Crystals of three elements: density and volume per atom

The table lists the density and volume per atom of 10 crystals of three elements, calculated with SevenNet-l3i5 in SevenNet 0.13.0. The mean atomic mass follows directly from the formula and is not a calculated value.

| crystal | mean atomic mass (u) | density (g/cm³) | volume per atom (Å³) |
|---|---|---|---|
| Ba2Bi2O5 (P2_1/c) | 85.85 | 7.136 | 19.975 |
| PbSbO3 (cubic perovskite) | 75.39 | 8.383 | 14.934 |
| MnNi2Sn (Heusler) | 72.76 | 8.734 | 13.834 |
| HfCdO3 (R32) | 67.78 | 8.317 | 13.533 |
| GeSeO (P2_13) | 55.87 | 6.142 | 15.104 |
| SiGe3O8 (Immm) | 31.16 | 5.592 | 9.254 |
| ScAlN2 (P-4m2) | 24.99 | 3.318 | 12.505 |
| Mg3ZnF8 (C2/m) | 24.19 | 3.483 | 11.533 |
| Li7InO4 (Pmmm) | 18.95 | 2.737 | 11.495 |
| NaBO2 (P2_1/c) | 16.45 | 2.012 | 13.579 |

The largest volume per atom belongs to Ba2Bi2O5, at 19.975 Å³, and the smallest volume per atom to SiGe3O8, at 9.254 Å³. Where the mean atomic mass is higher, the volume per atom tends to be larger as well. An exception: SiGe3O8 has a higher mean atomic mass than NaBO2 (31.16 u against 16.45 u), and still its volume per atom of 9.254 Å³ is smaller than that of NaBO2, 13.579 Å³.